# Crystals that contain antimony: maximum zone-centre phonon frequency without LO shift, volume per atom and minimum direct gap

For 13 crystals that contain antimony, the table gives the maximum zone-centre phonon frequency without LO shift, volume per atom and minimum direct gap that SIESTA 5.4.2 yields at the PBE+D3(BJ) level.

```
crystal    structure  max. phonon at Γ, no LO shift (cm⁻¹)  volume per atom (Å³)  minimum direct gap (eV)
BiSbI6            R3                                   156                  40.8                    2.136
Na6BiSb        P-6m2                                   212                  28.8                    0.171
Ga4SbAsP2      P-42m                                   339                  23.4                    0.315
Al2SbAs         P3m1                                   364                  26.2                    0.409
Mg2SbCl          R3m                                   299                  24.9                    0.694
AlInSbAs         R3m                                   353                  29.1                    0.158
Ba2LaSbO6       C2/m                                   680                  16.5                    3.342
InBSbP           R3m                                   690                  22.0                    0.773
AlIn2Sb3       I-4m2                                   312                  33.1                    0.279
Ga2SbP         P-4m2                                   327                  24.6                    0.180
SbBr3           C2/m                                   200                  33.5                    2.144
GaAlSb2         P3m1                                   325                  29.3                    0.269
Al2SbP         P-4m2                                   398                  24.6                    0.635
```

Where the volume per atom is larger, the maximum zone-centre phonon frequency without LO shift is usually lower. An exception is AlInSbAs, whose volume per atom of 29.1 Å³ is larger than that of Mg2SbCl (24.9 Å³), while its maximum zone-centre phonon frequency without LO shift, 353 cm⁻¹, is higher than that of Mg2SbCl, 299 cm⁻¹.